Crystals of space group P-3m1 that contain tin: density, elastic constant C12 and elastic constant C33

The table lists the density, elastic constant C12 and elastic constant C33 of 19 crystals of space group P-3m1 that contain tin. All values were calculated with PET-OMat-S in UPET 0.3.1. The calculations treat all these crystals alike. They do not reveal whether each can be made. Some exist only on paper.

```
crystal	density (g/cm³)	C12 (GPa)	C33 (GPa)
CuAuPd2Sn2	11.2	112.8	176.0
NiPtSn2	10.7	102.7	207.9
In2Au9Sn	15.3	95.0	88.7
Ag2Au3Pd4Sn3	12.1	91.8	141.3
Cr4Sn2CN	7.5	90.8	194.3
CoCuSn2	8.3	89.2	155.7
CuAg2AuSn2	10.1	87.6	71.4
In2Cu9Sn	8.9	85.1	178.4
CoAuSn2	10.3	76.5	172.4
CoAgSn2	8.3	67.8	124.0
ZnNiSn2	7.6	58.0	137.9
InPdSn2	7.6	50.6	101.7
Zn2SnTe2Se	6.5	40.1	81.2
MgSn2Se2S	5.1	35.1	82.8
AuSn2Sb	8.4	34.6	74.0
Hg2SnTe2Se	8.2	34.3	57.1
InAuSn2	8.0	33.4	28.0
Cd2SnTe2Se	6.6	32.6	70.6
GeSn2Te2Se	6.1	20.2	58.6
```

The elastic constant C12 and the density tend to go together. A higher elastic constant C12 mostly comes with a higher density. Compare Cr4Sn2CN with AuSn2Sb. The elastic constant C12 of Cr4Sn2CN is higher, 90.8 GPa against 34.6 GPa. But the density of Cr4Sn2CN is lower, 7.5 g/cm³ against 8.4 g/cm³.